## Calculated density of states near the Fermi level and formation energy of crystals of three elements

For 15 crystals of three elements I computed density of states near the Fermi level and formation energy at the rev-vdW-DF2 level in Quantum ESPRESSO. The table gives the values.

| crystal | structure | DOS within 0.2 eV of the Fermi level (states/eV per atom) | formation energy (eV/atom) |
|---|---|---|---|
| GaInSe2 | I4cm | 0.130 | −0.5327 |
| PtWS4 | P-3m1 | 0.194 | −0.5308 |
| Sn2AsI | Pmc2_1 | 0.199 | −0.1732 |
| Si5SnC4 | R3m | 0.201 | 0.1032 |
| WSnS4 | P3m1 | 0.231 | −0.4873 |
| PdSnSe4 | P2/m | 0.253 | −0.3163 |
| HfWTe4 | P-6m2 | 0.292 | −0.3336 |
| TiMoTe4 | P-6m2 | 0.320 | −0.4015 |
| Cd3Te2Se | P-3m1 | 0.416 | −0.3545 |
| Tl2SbCl | P-6m2 | 0.432 | −0.2575 |
| GePbBi2 | R3m | 0.512 | 0.2518 |
| BeSiAs2 | P-6m2 | 0.519 | 0.4445 |
| PtTeS | P-6m2 | 0.594 | 0.0194 |
| MoSn2Te6 | R-3 | 0.628 | −0.1062 |
| ReTeSe | P-6m2 | 0.980 | 0.1149 |

Of all the crystals, ReTeSe has the highest density of states near the Fermi level, at 0.980 states/eV per atom, and GaInSe2 has the lowest, at 0.130 states/eV per atom. The formation energy and the density of states near the Fermi level tend to rise together: a higher formation energy usually comes with a higher density of states near the Fermi level.

An exception is Sn2AsI: its formation energy (−0.1732 eV/atom) is higher than that of TiMoTe4 (−0.4015 eV/atom), yet its density of states near the Fermi level (0.199 states/eV per atom) is lower than that of TiMoTe4 (0.320 states/eV per atom). Another exception concerns Si5SnC4 and Cd3Te2Se: Si5SnC4 has the higher formation energy (0.1032 eV/atom against −0.3545 eV/atom), yet its density of states near the Fermi level is lower than that of Cd3Te2Se (0.201 states/eV per atom against 0.416 states/eV per atom). Among the entries, 6 crystals contain tellurium. Their mean density of states near the Fermi level comes to 0.538 states/eV per atom, while the remaining crystals give 0.297 states/eV per atom.